**Point defects in crystals that contain arsenic: distance to the site's neighbours and density of states near the Fermi level**

What follows is a table of 11 point defects in crystals that contain arsenic. The distance to the site's neighbours and density of states near the Fermi level given for each were calculated in the unnamed code with PBEsol.

```
crystal	crystal structure	defect	mean distance to neighbours (Å)	DOS within 0.4 eV of the Fermi level (states/eV per atom)
NiAs	Cmc2_1	Sb-doped, cell of 36 atoms	2.56	0.5
InAs	rock salt	N-doped, cell of 32 atoms	2.53	0.5
Cu3AsSe4	I-42m	Ni-doped, cell of 32 atoms	2.27	0.4
SrNiAgAs2	I-4m2	25% P, +2% biaxial strain in the (001) plane	2.38	0.4
BaCu6As2	P4/mmm	12.5% Ge	2.44	0.3
ZrHfSbAs	P6_3mc	Nb-doped, cell of 32 atoms	2.75	0.3
Cu3AsS4	Pmn2_1	Te-doped, cell of 32 atoms	2.52	0.3
AlAs	NiAs type	Ge-doped, cell of 72 atoms	2.64	0.3
Ga4In2Sb5As	Pm	20% Sn	2.74	0.2
Ba7Ga4As9	Pmmn	La-doped, cell of 40 atoms	3.22	0.1
RbCd4As3	R-3m	P-doped, cell of 32 atoms	2.86	0.1
```

The distance to the site's neighbours tends to run against the density of states near the Fermi level. Crystals whose density of states near the Fermi level is higher mostly show a smaller distance to the site's neighbours, though not in every case. Compare Sb-doped NiAs with BaCu6As2 with 12.5% Ge. The density of states near the Fermi level is 0.5 states/eV per atom for Sb-doped NiAs and 0.3 states/eV per atom for BaCu6As2 with 12.5% Ge, so that of Sb-doped NiAs is higher. Even so, the distance to the site's neighbours of Sb-doped NiAs, 2.56 Å, is larger than that of BaCu6As2 with 12.5% Ge, 2.44 Å. N-doped InAs and Ni-doped Cu3AsSe4 also do not follow the tendency. With 0.5 states/eV per atom, the density of states near the Fermi level of N-doped InAs is higher than the 0.4 states/eV per atom of Ni-doped Cu3AsSe4, while the distance to the site's neighbours of N-doped InAs, 2.53 Å, is larger than that of Ni-doped Cu3AsSe4, 2.27 Å.